**Lead-doped crystals compared by distance to the site's neighbours and substitution energy**

The table below holds calculated values of distance to the site's neighbours and substitution energy for 6 lead-doped crystals. All of them come from r2SCAN+rVV10+SOC runs in the unnamed code.

\begin{tabular}{lrrrr}
\hline
crystal & crystal structure & defect & mean distance to neighbours (Å) & substitution energy (eV) \\
\hline
GaAgO2 & R-3m & Pb-doped, cell of 52 atoms & 2.20 & 4.59 \\
Al3Rh2Ru & P4/mmm & Pb-doped, cell of 24 atoms & 2.66 & 3.58 \\
PtN2 & Pa-3 & Pb-doped, cell of 48 atoms & 2.21 & 3.13 \\
Ti3AlC & Pm-3m & Pb-doped, cell of 40 atoms & 3.01 & 0.57 \\
SnO & P4/nmm & Pb-doped, cell of 32 atoms & 2.36 & 0.41 \\
SnSe & rock salt & Pb-doped, cell of 32 atoms & 3.03 & -0.25 \\
\hline
\end{tabular}

- In most pairs of crystals, the one with the larger distance to the site's neighbours has the lower substitution energy.
- Compare Pb-doped Al3Rh2Ru with Pb-doped PtN2: Pb-doped Al3Rh2Ru has the larger distance to the site's neighbours (2.66 Å versus 2.21 Å) but the higher substitution energy (3.58 eV versus 3.13 eV).
- Pb-doped GaAgO2 shows the smallest distance to the site's neighbours, 2.20 Å, and Pb-doped SnSe the largest, 3.03 Å.

We treat the defects as neutral and take the pure elements as the source and sink of exchanged atoms.